**The maximum gap near the Fermi level and defect formation energy of point defects in crystals that contain tin**

For this report, the maximum gap near the Fermi level and defect formation energy of 6 point defects in crystals that contain tin were calculated with PBE+D3(BJ) using the unnamed code, and the results are collected in the following table.

| crystal | crystal structure | defect | max. gap near the Fermi level (eV) | defect formation energy (eV) |
|---|---|---|---|---|
| PtSnS4 | P2/m | Sn vacancy, cell of 23 atoms | 0.220 | 4.61 |
| Pt2SnS6 | P-3m1 | S-on-Sn antisite, cell of 36 atoms | 0.267 | 2.62 |
| SiSnS4 | P-4m2 | Si-on-S antisite (next to 2 Si), cell of 24 atoms | 0.308 | 2.70 |
| HfSn2Se2S4 | P3m1 | Se vacancy (next to 3 Sn), cell of 35 atoms | 0.331 | 1.40 |
| HfSnSe2S2 | P3m1 | S vacancy (next to 3 Sn), cell of 23 atoms | 0.399 | 1.76 |
| Sn2SeS3 | P-3m1 | Se-on-Sn antisite (next to 4 S and 2 Se), cell of 36 atoms | 1.032 | 1.91 |

The maximum gap near the Fermi level and the defect formation energy appear to be inversely linked, since a larger maximum gap near the Fermi level generally comes with a lower defect formation energy in this set. One exception can be seen when comparing the Se-on-Sn antisite in Sn2SeS3 with the Se vacancy in HfSn2Se2S4. Although the Se-on-Sn antisite in Sn2SeS3 has the larger maximum gap near the Fermi level (1.032 eV against 0.331 eV), its defect formation energy of 1.91 eV is higher than that of the Se vacancy in HfSn2Se2S4, which is 1.40 eV. The defect energies refer to neutral defects, where atoms are exchanged with the pure elements.